### Calculated mean nearest-neighbour distance and formation energy for crystals that contain silver

Below you'll find 9 crystals that contain silver with their mean nearest-neighbour distance and formation energy. These are calculated values. The method was PET-MAD-S 1.6, run in UPET.

| crystal | structure | mean nearest-neighbour distance (Å) | formation energy (eV/atom) |
|---|---|---|---|
| LiLa2MgAg4 | P4/mmm | 3.12 | −0.218 |
| Zr2Ag | I4/mmm | 3.01 | −0.105 |
| CdAg2Sn | P2_1/m | 2.94 | 0.030 |
| AgAu2Pt | F-43m | 2.82 | 0.063 |
| BaCaAg2Si2 | Pmm2 | 2.78 | −0.329 |
| Al2CuAgTe4 | I-4 | 2.63 | −0.436 |
| InAgSe2 | R3m | 2.58 | −0.444 |
| AgBiF4 | Pmn2_1 | 2.34 | −2.148 |
| MgAgF3 | cubic perovskite | 2.11 | −2.779 |

The mean nearest-neighbour distance of LiLa2MgAg4 is the largest here, 3.12 Å. The mean nearest-neighbour distance of MgAgF3 is the smallest, 2.11 Å. Crystals with a larger mean nearest-neighbour distance mostly have a higher formation energy as well. It is a tendency, not a strict rule. LiLa2MgAg4 is one case that doesn't fit. Its mean nearest-neighbour distance of 3.12 Å is larger than the 2.82 Å of AgAu2Pt. Its formation energy of −0.218 eV/atom is lower than the 0.063 eV/atom of AgAu2Pt.